### Computed density and mean nearest-neighbour distance across crystals of space group P-3m1

Here are 14 crystals of space group P-3m1, with their density and mean nearest-neighbour distance as calculated with PET-OMat-S using UPET 0.3.1. The mean atomic mass is not a result of the calculations. It follows directly from the chemical formula.

| crystal | density (g/cm³) | mean nearest-neighbour distance (Å) | mean atomic mass (u) |
|---|---|---|---|
| Ba2ZrHfTe6 | 6.2 | 3.08 | 131.00 |
| HgPb2Se3 | 8.4 | 2.94 | 141.98 |
| Al2GaSb3 | 5.7 | 2.88 | 81.49 |
| ZnHg2TeSe2 | 8.6 | 2.85 | 125.35 |
| RuOs | 17.2 | 2.67 | 145.65 |
| CaAl2Ge2 | 3.6 | 2.66 | 47.86 |
| Al6Cu2Pt | 5.4 | 2.51 | 53.78 |
| NaCu4Se4 | 5.5 | 2.48 | 65.90 |
| Gd2O3 | 8.3 | 2.33 | 72.50 |
| Zr2HfN3 | 9.3 | 2.27 | 67.16 |
| ScBP2 | 3.2 | 2.25 | 29.43 |
| Zr2NbO6 | 6.2 | 2.19 | 41.26 |
| Ti3Mo3C2N4 | 6.9 | 2.17 | 42.63 |
| GaInN2 | 6.5 | 2.09 | 53.14 |

- As a rule, mean atomic mass and mean nearest-neighbour distance rise together in this table.
- The tendency has exceptions, among them Zr2HfN3 and CaAl2Ge2. Although the mean atomic mass of Zr2HfN3 is higher, at 67.16 u against 47.86 u, its mean nearest-neighbour distance is smaller: 2.27 Å against 2.66 Å.
- GaInN2 and ScBP2 break the pattern too: GaInN2 has the higher mean atomic mass of the two (53.14 u against 29.43 u), yet its mean nearest-neighbour distance of 2.09 Å is smaller than the 2.25 Å of ScBP2.
- Ba2ZrHfTe6 tops the list for mean nearest-neighbour distance with 3.08 Å, while GaInN2 comes last with 2.09 Å.

Some of these crystals exist only on paper, and calculations of this kind cannot show which of them can be made.